Calculated formation energy, band gap, density and mean nearest-neighbour distance of crystals that contain strontium

CP2K calculations at the PBEsol level were carried out for 10 crystals that contain strontium, and the resulting formation energy, band gap, density and mean nearest-neighbour distance are tabulated below.

\begin{tabular}{lrrrr}
\hline
crystal & formation energy (eV/atom) & band gap (eV) & density (g/cm³) & mean nearest-neighbour distance (Å) \\
\hline
BaSrZr2O6 (Amm2) & -3.37 & 3.1 & 5.718 & 2.23 \\
SrCaTi2O6 (P4mm) & -3.25 & 1.8 & 4.517 & 2.05 \\
SrZr2PbO6 (Cmmm) & -2.96 & 2.9 & 6.752 & 2.21 \\
SrCaTaGaO6 (I-4) & -2.90 & 4.3 & 6.610 & 2.08 \\
SrCaO2 (P4/mmm) & -2.87 & 3.2 & 4.290 & 2.49 \\
Sr2VO4 (I4/mmm) & -2.86 & 0.0 & 5.268 & 2.10 \\
SrSnO3 (R-3c) & -2.21 & 1.6 & 6.169 & 2.17 \\
SrPbO3 (cubic perovskite) & -1.60 & 0.0 & 7.162 & 2.33 \\
SrSnPCl (R3m) & -1.23 & 1.2 & 3.901 & 2.84 \\
SrMgTe2 (P4/mmm) & -1.12 & 0.0 & 4.729 & 3.18 \\
\hline
\end{tabular}

When the 3 crystals that contain calcium are taken separately, their mean band gap is 3.1 eV, against 1.3 eV for all others. Where the band gap is larger, the formation energy is, as a rule, lower. This tendency is not followed by SrCaO2 and SrCaTi2O6. Although SrCaO2 has the larger band gap (3.2 eV against 1.8 eV), its formation energy is higher (−2.87 eV/atom against −3.25 eV/atom).